### Formation energy, birefringence and electronic permittivity in a set of crystals that contain oxygen

The table below lists the formation energy, birefringence and electronic permittivity of 12 crystals that contain oxygen, all calculated with PBEsol in VASP.

```
crystal	structure	formation energy (eV/atom)	birefringence, extraordinary less ordinary index	electronic relative permittivity
Hf3TiO8	P-4m2	-3.46	-0.220	6.0
KLiNb2O6	R3	-2.61	-0.104	5.3
HfO2	P4_2/nmc	-3.64	-0.105	5.1
Ba3ZrSn2O9	P-3m1	-2.69	-0.003	4.7
SrZrO3	cubic perovskite	-3.36	0.000	4.6
Ca4SO3	Pm-3m	-2.61	0.000	4.4
ZrHfSn2O8	P-4m2	-2.62	0.010	4.2
CaO	rock salt	-3.09	0.000	3.9
LiScO2	P6_3/mmc	-2.92	-0.296	3.8
CsCdP3O6	R3	-1.78	-0.009	3.5
KSbO3	R-3	-1.73	-0.189	3.2
SiCO4	I4_1md	-1.87	-0.079	3.1
```

As a rule of thumb for this table, the electronic permittivity is lower in crystals whose formation energy is higher. The tendency does not hold everywhere. Compare KLiNb2O6 and CaO: the formation energy is −2.61 eV/atom for KLiNb2O6 and −3.09 eV/atom for CaO, while the electronic permittivity is 5.3 for KLiNb2O6 and 3.9 for CaO, so the electronic permittivity of KLiNb2O6 is higher. Ca4SO3 and LiScO2 are another exception: Ca4SO3 has the higher formation energy (−2.61 eV/atom against −2.92 eV/atom), yet its electronic permittivity is higher, at 4.4 compared with 3.8. The formation energy spans from −3.64 eV/atom for HfO2 to −1.73 eV/atom for KSbO3. The 3 crystals that contain hafnium have a mean formation energy of −3.24 eV/atom, the others one of −2.52 eV/atom.